# Electron affinity, ionisation energy, mean nearest-neighbour distance and band gap computed for films that contain boron

Calculations with PBEsol in VASP 6.6.1 yielded the electron affinity, ionisation energy, mean nearest-neighbour distance and band gap of 10 films that contain boron, which are listed below.

| crystal | crystal structure | film | electron affinity (eV) | ionisation energy (eV) | mean nearest-neighbour distance (Å) | band gap (eV) |
|---|---|---|---|---|---|---|
| AlBN2(11-20) | – | 9 Å, Al at the surface | 2.46 | 5.18 | 1.594 | 2.715 |
| AlB3N4(11-20) | P3m1 | 6.7 Å | 3.14 | 5.41 | 1.545 | 2.270 |
| ScAl2B3N6(11-20) | – | 9 Å, Sc at the surface | 1.29 | 3.41 | 1.614 | 2.117 |
| TlBS3(010) | P2_1/c | 11.8 Å | 2.94 | 4.76 | 2.145 | 1.812 |
| GaBN2(11-20) | P3m1 | 4.3 Å | 3.76 | 5.23 | 1.583 | 1.471 |
| ScBN2(11-20) | P3m1 | 4.6 Å | 1.99 | 3.37 | 1.631 | 1.380 |
| In2BAs3(11-20) | P3m1 | 8.0 Å | 4.20 | 4.84 | 2.333 | 0.636 |
| Al4BSb5(100) | Imm2 | 8.4 Å | 4.42 | 4.87 | 2.502 | 0.445 |
| BC2N(110) | P222_1 | 10.2 Å | 5.24 | 5.51 | 1.493 | 0.279 |
| BAs(110) | zinc blende | 16.9 Å | 4.87 | 5.08 | 2.050 | 0.201 |

The ionisation energy is highest for BC2N(110) (5.51 eV) and lowest for ScBN2(11-20) (3.37 eV). As a rule, though not without exceptions, crystals whose ionisation energy is higher have a smaller mean nearest-neighbour distance. An exception is Al4BSb5(100): its ionisation energy (4.87 eV) is higher than that of ScBN2(11-20) (3.37 eV), yet its mean nearest-neighbour distance (2.502 Å) is larger than that of ScBN2(11-20) (1.631 Å). Another departure concerns In2BAs3(11-20), whose ionisation energy of 4.84 eV exceeds the 3.41 eV of ScAl2B3N6(11-20), while its mean nearest-neighbour distance of 2.333 Å is larger than the 1.614 Å obtained for ScAl2B3N6(11-20).